Point defects in crystals that contain indium: change in volume per atom, maximum gap near the Fermi level and distance to the site's neighbours

The table below lists the change in volume per atom, maximum gap near the Fermi level and distance to the site's neighbours of 11 point defects in crystals that contain indium, all calculated with r2SCAN+D3(BJ) in VASP.

| crystal | crystal structure | defect | change in volume (%) | max. gap near the Fermi level (eV) | mean distance to neighbours (Å) |
|---|---|---|---|---|---|
| InSiTe3 | P-31m | Bi-doped, cell of 30 atoms | -0.5 | 0.2 | 2.6525 |
| In2TeSe | R3m | Bi-doped, cell of 28 atoms | 1.0 | 0.3 | 2.8765 |
| GaIn3TeSe3 | P3m1 | 8.33% Si | -0.8 | 0.4 | 2.4202 |
| GaInTe2 | P3m1 | 5.56% Br | -0.8 | 0.5 | 2.8562 |
| In8Se7S | Pm | 12.5% Cd | -0.3 | 0.5 | 2.6487 |
| InTe | R3m | P-doped, cell of 28 atoms | -2.8 | 0.5 | 2.5269 |
| In2SeS | P6_3mc | P-doped, cell of 32 atoms | -0.1 | 0.6 | 2.5062 |
| Ga3InTe2Se2 | P3m1 | P-doped, cell of 32 atoms | -1.6 | 0.6 | 2.3739 |
| InSe | R3m | Ca-doped, cell of 28 atoms | 0.4 | 0.7 | 2.8858 |
| GaIn3Se4 | P3m1 | 6.25% I | 1.8 | 0.7 | 2.9587 |
| GaIn3Se2S2 | Pm | 25% Br | 0.8 | 0.9 | 2.8558 |

- In the change in volume per atom column the two ends are GaIn3Se4 with 6.25% I and P-doped InTe: GaIn3Se4 with 6.25% I has the largest change in volume per atom with 1.8 %, and P-doped InTe the smallest change in volume per atom with -2.8 %.
- There is a tendency in the table: a larger distance to the site's neighbours mostly comes with a larger change in volume per atom.
- The tendency does not hold for GaInTe2 with 5.56% Br and P-doped In2SeS. The distance to the site's neighbours of GaInTe2 with 5.56% Br is larger, 2.8562 Å compared with 2.5062 Å, but its change in volume per atom, -0.8 %, is smaller than that of P-doped In2SeS, -0.1 %.
- For P-doped InTe the distance to the site's neighbours is 2.5269 Å, for P-doped In2SeS it is 2.5062 Å, almost the same. Their change in volume per atom, on the other hand, is -2.8 % and -0.1 %.
- The 8 crystals that contain selenium have a mean change in volume per atom of 0.1 %, the others one of -1.4 %.